## Computed lattice parameter b, density of states near the Fermi level and lattice parameter c for crystals of space group Fmm2 that contain silicon

For 6 crystals of space group Fmm2 that contain silicon, the lattice parameter b, density of states near the Fermi level and lattice parameter c given here were obtained from vdW-DF3-opt2 calculations carried out with Quantum ESPRESSO.

\begin{tabular}{lrrr}
\hline
crystal & b (Å) & DOS within 0.2 eV of the Fermi level (states/eV per atom) & c (Å) \\
\hline
ZrHfTa2Si2 & 9.098 & 0.55 & 8.77 \\
Zr3MoSi2 & 8.824 & 0.64 & 9.18 \\
ZrTa2MoSi2 & 8.780 & 0.65 & 8.73 \\
Ta3MoSi2 & 8.584 & 0.80 & 8.65 \\
Ti3MoSi2 & 8.407 & 0.77 & 8.61 \\
V3MoSi2 & 8.151 & 1.07 & 8.13 \\
\hline
\end{tabular}

The lattice parameter c and the lattice parameter b tend to rise together: where the lattice parameter c is larger, the lattice parameter b is mostly larger too. Zr3MoSi2 and ZrHfTa2Si2 go against this: Zr3MoSi2 has the larger lattice parameter c of the two (9.18 Å against 8.77 Å), yet its lattice parameter b is smaller (8.824 Å against 9.098 Å). The lattice parameter c ranges from 8.13 Å for V3MoSi2 up to 9.18 Å for Zr3MoSi2. Averaged over the 3 entries that contain zirconium, the lattice parameter c is 8.89 Å, compared with 8.46 Å for the rest.